A table of crystals of two elements with their degree of spin polarisation near the Fermi level, maximum atomic spin moment and density of states near the Fermi level

The table below lists the degree of spin polarisation near the Fermi level, maximum atomic spin moment and density of states near the Fermi level of 8 crystals of two elements, as calculated with RPBE in SIESTA 5.4.2. It should be mentioned that the crystal structures had been relaxed with PBE before these values were calculated. The mean atomic mass in the table is not a result of the calculations. It follows directly from the chemical formula.

```
crystal    structure  degree of spin polarisation (%)  max. spin moment of an atom (μB)  DOS within 0.2 eV of the Fermi level (states/eV per atom)  mean atomic mass (u)
YNi5          P6/mmm                            39.08                              0.36                                                      0.992                 63.73
LuNi5         P6/mmm                            40.10                              0.39                                                      0.995                 78.07
ZrCo2    cubic Laves                            33.06                              0.60                                                      1.248                 69.70
ZrMn2    cubic Laves                            45.86                              1.00                                                      1.051                 67.03
MnSi           P2_13                            52.78                              1.02                                                      0.608                 41.51
VO2         I4_1/amd                            99.91                              1.08                                                      0.660                 27.65
FePt          P4/mmm                            46.08                              3.00                                                      0.664                125.46
FeRh       CsCl type                            81.02                              3.22                                                      0.977                 79.38
```

In most cases, the crystals whose degree of spin polarisation near the Fermi level is higher are also those whose maximum atomic spin moment is larger. Consider, as a counterexample, YNi5 and ZrCo2. The degree of spin polarisation near the Fermi level is 39.08 % for YNi5 and 33.06 % for ZrCo2, whereas the maximum atomic spin moment is 0.36 μB and 0.60 μB, so the maximum atomic spin moment of YNi5 is smaller despite its higher degree of spin polarisation near the Fermi level. The degree of spin polarisation near the Fermi level is highest for VO2, which reaches 99.91 %, and lowest for ZrCo2, which has 33.06 %.